Using CP2K 2026.2 at the PBE level, the ionisation energy, electron affinity and band gap were computed for 16 sheets that contain hafnium, and the table below reports them. The structures used here were relaxed beforehand with PBE+D3(BJ), a separate method from the one used for the properties.

\begin{tabular}{lrrrr}
\hline
crystal & form & ionisation energy (eV) & electron affinity (eV) & band gap (eV) \\
\hline
HfIN & 2 layers & 5.0 & 4.03 & 0.97 \\
HfPt2Se6 & 2 layers & 5.3 & 4.68 & 0.60 \\
HfSe2 & 4 layers & 5.5 & 5.05 & 0.42 \\
ZrHfSe4 & 2 layers & 5.6 & 5.22 & 0.34 \\
ZrHf3Se7S & single layer & 5.7 & 5.20 & 0.53 \\
ZrHf3Se4S4 & 2 layers & 5.8 & 5.24 & 0.57 \\
HfPt2S6 & 2 layers & 5.9 & 4.91 & 1.00 \\
HfSn2Se6 & single layer & 5.9 & 5.57 & 0.36 \\
Hf4PtSe2S8 & single layer & 6.0 & 5.05 & 0.91 \\
ZrHf2SeS5 & single layer & 6.3 & 5.30 & 0.97 \\
Hf3TiS8 & 3 layers & 6.3 & 5.69 & 0.64 \\
ZrHfS4 & single layer & 6.5 & 5.35 & 1.13 \\
HfS2 & 3 layers & 6.5 & 5.30 & 1.23 \\
Hf2TiSnS8 & single layer & 6.6 & 5.93 & 0.67 \\
HfSn2S6 & single layer & 6.9 & 5.84 & 1.03 \\
HfCdCl6 & single layer & 8.0 & 4.31 & 3.71 \\
\hline
\end{tabular}

As a broad tendency, the crystals with a higher ionisation energy are also the ones with a larger band gap, though not in every case. The comparison between HfSn2Se6 and HfIN departs from this pattern, since HfSn2Se6 has the higher ionisation energy, 5.9 eV against 5.0 eV, while its band gap is smaller, 0.36 eV against 0.97 eV. Averaged over the 8 crystals that contain selenium, the ionisation energy is 5.8 eV. For the rest of the table the mean is 6.5 eV. The highest ionisation energy in this set belongs to HfCdCl6 (8.0 eV), and the lowest ionisation energy belongs to HfIN (5.0 eV).